Iron-doped crystals: substitution energy, maximum atomic spin moment and gap between filled and empty levels from calculations

For 13 iron-doped crystals we calculated the substitution energy, maximum atomic spin moment and gap between filled and empty levels with PBE in VASP 6.6.1, and the table collects the results.

| crystal | crystal structure | defect | substitution energy (eV) | max. spin moment of an atom (μB) | gap between filled and empty levels (eV) |
|---|---|---|---|---|---|
| MnSe | R-3m | Fe-doped, cell of 28 atoms | 1.04 | 4.2 | 0.000 |
| ZrMnO3 | R3c | Fe-doped, cell of 40 atoms | 1.17 | 4.3 | 0.355 |
| MgZn3O4 | Amm2 | Fe-doped, cell of 32 atoms | 1.24 | 3.6 | 0.000 |
| SrMn2O4 | I4_1/a | Fe-doped, cell of 28 atoms | 1.27 | 3.4 | 0.374 |
| MnF2 | P4_2/mnm | Fe-doped, cell of 24 atoms | 1.39 | 4.5 | 0.359 |
| Mg2SiGeO6 | R3 | Fe-doped, cell of 40 atoms | 1.58 | 1.7 | 0.330 |
| MnSiO4 | Cmmm | Fe-doped, cell of 36 atoms | 1.65 | 2.6 | 0.228 |
| LiMnCoO4 | Imma | Fe-doped, cell of 28 atoms | 1.72 | 2.8 | 0.000 |
| GaS | – | Fe-doped, sheet, cell of 36 atoms | 1.94 | 3.5 | 0.057 |
| MgZnSe2 | P-4m2 | Fe-doped, cell of 32 atoms | 2.57 | 3.3 | 0.212 |
| Ba2SrTi3O9 | Amm2 | Fe-doped, cell of 30 atoms | 6.34 | 3.1 | 0.526 |
| Ba2TiSnO6 | Fm-3m | Fe-doped, cell of 40 atoms | 6.78 | 3.2 | 0.000 |
| Ba2HfTiO6 | Fm-3m | Fe-doped, cell of 40 atoms | 7.92 | 3.3 | 0.000 |

The substitution energy and the gap between filled and empty levels seem unrelated for these crystals, at least in any way the table makes clear. The energies refer to neutral defects, where atoms are exchanged with the pure elements.